I calculated the maximum zone-centre phonon frequency without LO shift, mean nearest-neighbour distance and formation energy of 8 crystals of four elements with SevenNet-l3i5, using SevenNet, and the values are collected below. Unlike the other columns, the mean atomic mass follows directly from the formula.

```
crystal              max. phonon at Γ, no LO shift (cm⁻¹)  mean atomic mass (u)  mean nearest-neighbour distance (Å)  formation energy (eV/atom)
Sr3Zr2HfO9 (P4/mmm)                                749.15                 51.19                                 2.25                     −3.2477
BaZr2PbO6 (Cm)                                     680.43                 62.30                                 2.19                     −2.8216
Mg2TiSnO6 (P4mm)                                   828.91                 31.12                                 1.94                     −2.2369
SrHfPb2O6 (Fm-3m)                                  683.23                 77.65                                 2.30                     −1.6725
Gd2I2NCl (P-4m2)                                   276.13                102.96                                 2.89                     −1.2097
BaFe2AsP (I4mm)                                    401.74                 70.98                                 2.46                     −0.7320
SnPb4SeS4 (R3m)                                    237.39                115.47                                 2.99                     −0.5181
GePbSeS (P4/mmm)                                   157.24                 97.72                                 2.93                     −0.2851
```

The maximum zone-centre phonon frequency without LO shift ranges from 157.24 cm⁻¹ for GePbSeS to 828.91 cm⁻¹ for Mg2TiSnO6. Broadly, the mean nearest-neighbour distance falls as the maximum zone-centre phonon frequency without LO shift rises across the table, though not in every case. An exception to this tendency: Sr3Zr2HfO9 has a maximum zone-centre phonon frequency without LO shift of 749.15 cm⁻¹, above the 680.43 cm⁻¹ of BaZr2PbO6, but its mean nearest-neighbour distance (2.25 Å) is larger than that of BaZr2PbO6 (2.19 Å). For the 4 crystals that contain oxygen, the maximum zone-centre phonon frequency without LO shift averages 735.43 cm⁻¹, while the others average 268.12 cm⁻¹.